# Worked example with point defects in crystals that contain germanium and their change in volume per atom, distance to the site's neighbours and maximum gap near the Fermi level

For this exercise we took 9 point defects in crystals that contain germanium and calculated their change in volume per atom, distance to the site's neighbours and maximum gap near the Fermi level with PBE, using VASP 6.6.1. The results are in the table.

```
crystal    crystal structure                      defect  change in volume (%)  mean distance to neighbours (Å)  max. gap near the Fermi level (eV)
ZrHfGe2O8                I-4  Si-doped, cell of 24 atoms                  -1.5                             1.68                                3.93
Ge2SiN4                I-42d   V-doped, cell of 28 atoms                   2.2                             1.87                                1.43
Si3GeO8                 Pmmm                    4.17% Cl                   6.3                             2.15                                2.76
Zr2SiGeO8                I-4  Ta-doped, cell of 24 atoms                  -1.3                             2.18                                3.23
SiGeN2O                   Cm                      25% Bi                   3.6                             2.19                                2.34
Mg2SiGeN4                 Pc  Bi-doped, cell of 32 atoms                   5.5                             2.22                                1.33
ZrGeO4                Pmn2_1  Bi-doped, cell of 24 atoms                   2.7                             2.22                                1.12
SiGeO4                    C2   P-doped, cell of 36 atoms                   2.3                             2.29                                1.56
Si7Ge                    R3m   P-doped, cell of 32 atoms                  -0.7                             2.37                                0.26
```

When we sorted the crystals by distance to the site's neighbours, the maximum gap near the Fermi level mostly went the other way: where the distance to the site's neighbours was larger, the maximum gap near the Fermi level was usually smaller. The trend did not hold for every pair. Ta-doped Zr2SiGeO8 had the larger distance to the site's neighbours (2.18 Å against 1.87 Å), yet its maximum gap near the Fermi level (3.23 eV) was larger than that of V-doped Ge2SiN4 (1.43 eV). Looking down the maximum gap near the Fermi level column, we found the largest value for Si-doped ZrHfGe2O8 (3.93 eV) and the smallest for P-doped Si7Ge (0.26 eV). The mean maximum gap near the Fermi level was 2.49 eV for the 6 crystals that contain oxygen and 1.01 eV for all the others.